Below are the formation energy, band gap and shear modulus of 12 crystals that contain lead. These were computed, not measured. We used LDA as run in SIESTA.

```
crystal           structure  formation energy (eV/atom)  band gap (eV)  shear modulus (GPa)
BaPb2P2               P-3m1                       -0.37          0.000                    8
Ba2TiPbO6             Fm-3m                       -2.88          1.416                   96
SiPbBiSb                R3m                        0.24          0.000                   15
Pb3TeSeS               P3m1                       -0.57          0.363                   32
CaPbSe2                R-3m                       -1.38          1.383                   33
Ti3Pb2S2               R-3m                       -0.75          0.000                   38
GeSnPb2               P-4m2                        0.24          0.000                   17
Si6SnPb                 R3m                        0.21          0.000                   41
ZrPbN2                 R-3m                       -1.12          0.239                  107
NbPbO3     cubic perovskite                       -2.43          0.000                   44
Pb8Se7S                Pmmm                       -0.61          0.185                   33
ScTaPb2O6            P4/mmm                       -2.78          1.814                   91
```

A higher shear modulus generally went with a lower formation energy. This was a tendency, not a strict rule. Compare Si6SnPb with CaPbSe2. The shear modulus of Si6SnPb was 41 GPa, that of CaPbSe2 was 33 GPa. The formation energy came to 0.21 eV/atom and -1.38 eV/atom. So the formation energy of Si6SnPb was higher, against the tendency. The shear modulus was highest for ZrPbN2 (107 GPa) and lowest for BaPb2P2 (8 GPa).